The table below lists the mean nearest-neighbour distance and surface energy of 16 films with (100) faces, as calculated with PBE in GPAW.

| crystal | crystal structure | film | mean nearest-neighbour distance (Å) | surface energy (J/m²) |
|---|---|---|---|---|
| VCoSi(100) | Pnma | 6.0 Å | 2.32 | 3.06 |
| NbV(100) | Cmmm | 8.0 Å | 2.58 | 2.27 |
| Zr3Si2(100) | P4/mbm | 10.7 Å | 2.64 | 2.24 |
| TiSi2(100) | Cmcm | 7.1 Å | 2.48 | 1.96 |
| Ni2SiGe(100) | Pmn2_1 | 6.8 Å | 2.29 | 1.60 |
| ZnGeN2(100) | Pna2_1 | 13.8 Å | 1.89 | 1.57 |
| Al2B3As5(100) | C2 | 12.4 Å | 2.18 | 1.29 |
| CoCuGe2(100) | Pmn2_1 | 3.5 Å | 2.39 | 1.12 |
| RuTeSe(100) | Pmn2_1 | 5.9 Å | 2.46 | 1.10 |
| CoAsP(100) | P2_1 | 15.6 Å | 2.26 | 1.00 |
| LaIrGe3(100) | I4mm | 4.5 Å | 2.63 | 0.99 |
| SrNi2Ge2(100) | I4/mmm | 4.2 Å | 2.46 | 0.95 |
| CaYAgGe(100) | C2/m | 11.0 Å | 2.88 | 0.62 |
| VAlO4(100) | I-4m2 | 5.5 Å | 1.78 | 0.57 |
| BaSrF4(100) | Pmn2_1 | 8.0 Å | 2.46 | 0.40 |
| FeCl2(100) | rutile | 5.9 Å | 2.37 | 0.00 |

Knowing the mean nearest-neighbour distance of a crystal in this table does not allow a reliable estimate of its surface energy. Zr3Si2(100) and LaIrGe3(100) have nearly the same mean nearest-neighbour distance (2.64 Å and 2.63 Å) but clearly different surface energies: 2.24 J/m² and 0.99 J/m².